Elastic constant C11, elastic constant C33 and density of crystals that contain tin from calculation

Listed below are 12 crystals that contain tin with their elastic constant C11, elastic constant C33 and density, all calculated with SevenNet-l3i5+D3(BJ) in SevenNet.

```
crystal    structure  C11 (GPa)  C33 (GPa)  density (g/cm³)
Hf2SiSnO8      I-4m2        346     431.66              7.3
Cd2GeSnO6         R3        310     184.38              7.3
NaYSn2O6      P4/mmm        302     314.05              5.7
Cu2GeSnO6         R3        289     249.30              6.6
TiSnPb2O6     P4/mmm        280     289.79              8.6
ZnSnO3           R3m        218     155.23              6.4
TiSnO3          P4mm        154      65.23              5.3
CeCuSnH        P-3m1        148      81.71              7.7
TiSnS4         P-3m1        139      51.20              4.0
TiSnSe3S        P3m1        106      31.06              5.3
SnSeS           P3m1         97      27.92              5.2
Sn2I3Br         P3m1         25      15.49              5.0
```

As a rule, though not always, the entries with a higher elastic constant C11 also show a higher elastic constant C33. For Cd2GeSnO6 (elastic constant C11 310 GPa, elastic constant C33 184.38 GPa) and TiSnPb2O6 (elastic constant C11 280 GPa, elastic constant C33 289.79 GPa), the tendency fails: the higher elastic constant C11 belongs to Cd2GeSnO6, yet its elastic constant C33 is lower. Values of elastic constant C11 range from 25 GPa for Sn2I3Br up to 346 GPa for Hf2SiSnO8.